**Calculated ionisation energy and band gap of films that contain germanium**

Listed below are the ionisation energy and band gap of 6 films that contain germanium, as calculated with rev-vdW-DF2 using VASP 6.6.1.

```
crystal	film	ionisation energy (eV)	band gap (eV)
GeTe(100)	12 Å, Ge at the surface	4.5	0.702
GeSnTe2(11-20)	8 Å, Sn at the surface	4.2	0.187
GePbS2(110)	8 Å, Ge at the surface	5.5	0.795
GePbTe2(11-20)	8 Å, Pb at the surface	4.4	0.493
CdGeTe2(11-20)	8 Å, Cd at the surface	5.1	0.467
GePb2Se3(110)	13 Å, Ge at the surface	5.4	0.502
```

With 0.795 eV, GePbS2(110) has the largest band gap of all crystals in the table, whereas the band gap of GeSnTe2(11-20) is smallest, at 0.187 eV. In general, a higher ionisation energy is accompanied by a larger band gap. Counter to this tendency, the band gap of CdGeTe2(11-20) (0.467 eV) is smaller than that of GeTe(100) (0.702 eV), even though the ionisation energy of CdGeTe2(11-20) is higher (5.1 eV vs 4.5 eV).